**Table of density and lattice parameter a for crystals of space group I4/mmm**

This table covers 9 crystals of space group I4/mmm. Listed are density and lattice parameter a, calculated at the PW91 level with GPAW.

```
crystal  density (g/cm³)   a (Å)
Bi2TeO2             9.25  4.0115
NbNi3               9.03  3.6353
VNi3                8.38  3.5301
Sn                  7.17  3.9309
In                  7.00  3.9653
YNi2B2C             6.11  3.5369
Si2Sn               4.86  3.3879
VAl3                3.70  3.7724
Li3In               3.03  4.1597
```

- Bi2TeO2 has the highest density, 9.25 g/cm³, and Li3In the lowest, 3.03 g/cm³.
- Across these crystals, lattice parameter a and density vary without a clear connection.
- The 3 entries that contain nickel have an average density of 7.84 g/cm³, compared with 5.83 g/cm³ for all other entries.